Computed mean nearest-neighbour distance, maximum atomic spin moment, degree of spin polarisation near the Fermi level and Fermi velocity: crystals of two elements

Below are mean nearest-neighbour distance, maximum atomic spin moment, degree of spin polarisation near the Fermi level and Fermi velocity of 9 crystals of two elements, all computed with PBE using VASP.

```
crystal   structure  mean nearest-neighbour distance (Å)  max. spin moment of an atom (μB)  degree of spin polarisation (%)  mean Fermi velocity (×10⁵ m/s)
FeS          P4/nmm                                 2.18                               1.4                            42.13                           2.805
Ni2Cu        I4/mmm                                 2.47                               0.5                            69.65                           2.211
NiPt2      fluorite                                 2.50                               0.9                            41.53                           2.197
Co3Ru          C2/m                                 2.50                               1.4                            18.57                           2.412
Ni3Pt          Pmmm                                 2.51                               0.7                            73.18                           2.237
CoRu2     CdI2 type                                 2.60                               1.3                             4.64                           3.728
MnMo           R-3m                                 2.65                               1.9                             5.08                           3.926
DyBi      rock salt                                 3.20                               4.6                            91.98                           0.662
Nd3Tl    Cu3Au type                                 3.53                               3.3                            72.60                           0.982
```

A higher degree of spin polarisation near the Fermi level mostly goes with a lower Fermi velocity. This does not hold for Ni3Pt and NiPt2. Although Ni3Pt has the higher degree of spin polarisation near the Fermi level (73.18 % against 41.53 %), its Fermi velocity of 2.237 ×10⁵ m/s is higher than the 2.197 ×10⁵ m/s of NiPt2. With 3.926 ×10⁵ m/s, MnMo tops the table in Fermi velocity. At the bottom is DyBi, with 0.662 ×10⁵ m/s.